This table gives calculated maximum shift of a host atom and gap between filled and empty levels for 15 point defects in crystals that contain selenium. The calculations used r2SCAN and were run in the unnamed plane-wave code.

| crystal | crystal structure | defect | max. shift of a host atom (Å) | gap between filled and empty levels (eV) |
|---|---|---|---|---|
| Zn2CdSe3 | P3m1 | Cd vacancy (site 1 of 2), cell of 47 atoms | 0.2 | 0.00 |
| GaIn5Se6 | – | Ga-on-Se antisite (site 5 of 6), sheet, cell of 36 atoms | 0.2 | 0.08 |
| SnPb6Se6S | R3m | Se vacancy (site 2 of 6), cell of 41 atoms | 0.2 | 0.38 |
| Cd5Hg2Te6Se | Imm2 | Cd-on-Hg antisite, cell of 28 atoms | 0.0 | 0.65 |
| Cd6TeSe2S3 | Cm | Se vacancy (site 2 of 2), cell of 35 atoms | 0.8 | 1.38 |
| Zn4CdTeSe4 | R3m | Li interstitial, cell of 31 atoms | 0.2 | 0.00 |
| Cd3TeSe2 | Cmc2_1 | Se-on-Cd antisite (next to 3 Se and 1 Te), cell of 36 atoms | 0.2 | 1.00 |
| Zn4TeSe2S | I-42m | Se-on-S antisite, cell of 32 atoms | 0.1 | 1.88 |
| MgCdSeS | Pmm2 | Cd vacancy, cell of 31 atoms | 0.9 | 1.50 |
| InSbSe3 | – | Sb-on-Se antisite (next to 3 In and 3 Sb), sheet, cell of 35 atoms | 0.3 | 0.00 |
| Tl3AsSe3 | R3m | Tl interstitial, cell of 29 atoms | 0.7 | 0.00 |
| MgMnCr4Se8 | F-43m | Cr interstitial, cell of 29 atoms | 1.8 | 0.00 |
| LiAlCo4Se8 | F-43m | Li-on-Co antisite, cell of 28 atoms | 0.3 | 0.00 |
| Pb6Te2Se3S | C2/m | Pb interstitial, cell of 37 atoms | 1.4 | 0.23 |
| Cd4Hg2Se5S | Cm | Cd vacancy (site 3 of 4), cell of 35 atoms | 0.2 | 0.00 |

The Cr interstitial in MgMnCr4Se8 has the largest maximum shift of a host atom in the table, at 1.8 Å. The Cd-on-Hg antisite in Cd5Hg2Te6Se has the smallest maximum shift of a host atom, at 0.0 Å. In this set, the gap between filled and empty levels and the maximum shift of a host atom seem to vary independently of each other.